Crystals that contain oxygen compared by maximum atomic spin moment, density and mean nearest-neighbour distance

None of the numbers in this table were measured. They are the maximum atomic spin moment, density and mean nearest-neighbour distance of 7 crystals that contain oxygen, computed with PBE in ABINIT. The mean atomic mass in the table is not a result of the calculations. It follows directly from the chemical formula.

```
crystal           structure  max. spin moment of an atom (μB)  mean atomic mass (u)  density (g/cm³)  mean nearest-neighbour distance (Å)
FeH4Cl2O2              C2/m                             3.489                  18.1              2.3                                 1.38
MgCrO3     cubic perovskite                             1.771                  24.9              4.0                                 2.02
Na2NiO2              I4/mmm                             1.334                  27.3              2.3                                 1.96
MnO               rock salt                             4.194                  35.5              5.3                                 2.23
FeO               rock salt                             3.542                  35.9              6.0                                 2.15
BiFeO3     cubic perovskite                             2.945                  62.6              9.0                                 2.10
RuBiO3     cubic perovskite                             0.745                  71.6              9.4                                 2.16
```

The largest mean nearest-neighbour distance belongs to MnO (2.23 Å), while FeH4Cl2O2 has the smallest (1.38 Å). As a rule of thumb, the mean nearest-neighbour distance follows the density here. A crystal whose density is higher mostly has a mean nearest-neighbour distance that is larger. The tendency does not hold everywhere. Compared with MnO, BiFeO3 has a higher density (9.0 g/cm³ against 5.3 g/cm³) but a smaller mean nearest-neighbour distance (2.10 Å against 2.23 Å).